# Point defects in crystals that contain indium compared by distance to the site's neighbours and maximum atomic spin moment

Here you will find 11 point defects in crystals that contain indium, each with its distance to the site's neighbours and maximum atomic spin moment as calculated in Quantum ESPRESSO at the PBEsol level.

```json
[
  {"crystal": "InAlN2", "crystal structure": "R3m", "defect": "Pb-doped, cell of 28 atoms", "mean distance to neighbours (Å)": 2.3138, "max. spin moment of an atom (μB)": 0.152},
  {"crystal": "Al2GaInO6", "crystal structure": "R3", "defect": "Pb-doped, cell of 40 atoms", "mean distance to neighbours (Å)": 2.3088, "max. spin moment of an atom (μB)": 0.137},
  {"crystal": "YGa2InN4", "crystal structure": "I-4", "defect": "Ca-doped, cell of 32 atoms", "mean distance to neighbours (Å)": 2.3048, "max. spin moment of an atom (μB)": 0.165},
  {"crystal": "InN", "crystal structure": "rock salt", "defect": "12.5% V", "mean distance to neighbours (Å)": 2.2199, "max. spin moment of an atom (μB)": 1.613},
  {"crystal": "ScAlIn2O6", "crystal structure": "R3", "defect": "12.5% Ge", "mean distance to neighbours (Å)": 2.1734, "max. spin moment of an atom (μB)": 0.148},
  {"crystal": "Cs2InAgF6", "crystal structure": "Fm-3m", "defect": "8.33% O", "mean distance to neighbours (Å)": 2.0567, "max. spin moment of an atom (μB)": 0.321},
  {"crystal": "Al3InO6", "crystal structure": "R3", "defect": "16.7% N", "mean distance to neighbours (Å)": 2.0180, "max. spin moment of an atom (μB)": 0.551},
  {"crystal": "GaInO3", "crystal structure": "R32", "defect": "N-doped, cell of 40 atoms", "mean distance to neighbours (Å)": 1.9772, "max. spin moment of an atom (μB)": 0.559},
  {"crystal": "Ga3InN4", "crystal structure": "P3m1", "defect": "16.7% Mn", "mean distance to neighbours (Å)": 1.9642, "max. spin moment of an atom (μB)": 3.083},
  {"crystal": "AlInCu2O4", "crystal structure": "P-6m2", "defect": "12.5% N", "mean distance to neighbours (Å)": 1.9553, "max. spin moment of an atom (μB)": 0.385},
  {"crystal": "In2Ge2O7", "crystal structure": "C2/m", "defect": "N-doped, cell of 33 atoms", "mean distance to neighbours (Å)": 1.8231, "max. spin moment of an atom (μB)": 0.578}
]
```

The distance to the site's neighbours mostly falls as the maximum atomic spin moment rises. InN with 12.5% V does not fit this tendency. Its maximum atomic spin moment is larger than that of AlInCu2O4 with 12.5% N (1.613 μB against 0.385 μB), yet its distance to the site's neighbours is larger (2.2199 Å against 1.9553 Å). Likewise, Ca-doped YGa2InN4 does not follow the pattern relative to ScAlIn2O6 with 12.5% Ge. Its maximum atomic spin moment is larger (0.165 μB, compared with 0.148 μB for ScAlIn2O6 with 12.5% Ge), and yet its distance to the site's neighbours of 2.3048 Å is larger than the value of 2.1734 Å for ScAlIn2O6 with 12.5% Ge.